Films that contain hafnium: mean nearest-neighbour distance and surface energy

The table lists the mean nearest-neighbour distance and surface energy of 14 films that contain hafnium, calculated with PBEsol in GPAW 26.7.0.

```
crystal        crystal structure    film  mean nearest-neighbour distance (Å)  surface energy (J/m²)
Hf4ZnAu(100)                C2/m  22.7 Å                                2.881                   2.76
Zr2Hf3C5(010)               Immm   4.6 Å                                2.199                   2.01
HfO2(100)                 Pca2_1  10.4 Å                                2.007                   1.67
HfAl(110)                   Cmcm   9.3 Å                                2.714                   2.29
HfCu(110)              CsCl type   9.0 Å                                2.648                   1.88
HfTiS4(010)                 Cmmm   4.2 Å                                2.417                   0.75
HfSi2(001)                  Cmcm   3.6 Å                                2.492                   1.83
HfTa2Si6(001)               C222   6.6 Å                                2.582                   2.60
Hf2NbN3(001)                Immm  19.0 Å                                2.196                   2.95
HfNi2Si2(100)             I4/mmm   7.4 Å                                2.339                   2.52
HfWTe8(100)                 P422  13.0 Å                                2.829                   0.22
HfCo2Si(110)              P4/mmm   5.9 Å                                2.431                   1.87
HfPdSi(010)                 Pnma   7.7 Å                                2.518                   2.54
HfTiSi2(010)              P2_1/m   3.7 Å                                2.529                   2.14
```

Knowing the mean nearest-neighbour distance of a crystal in this table says little about its surface energy.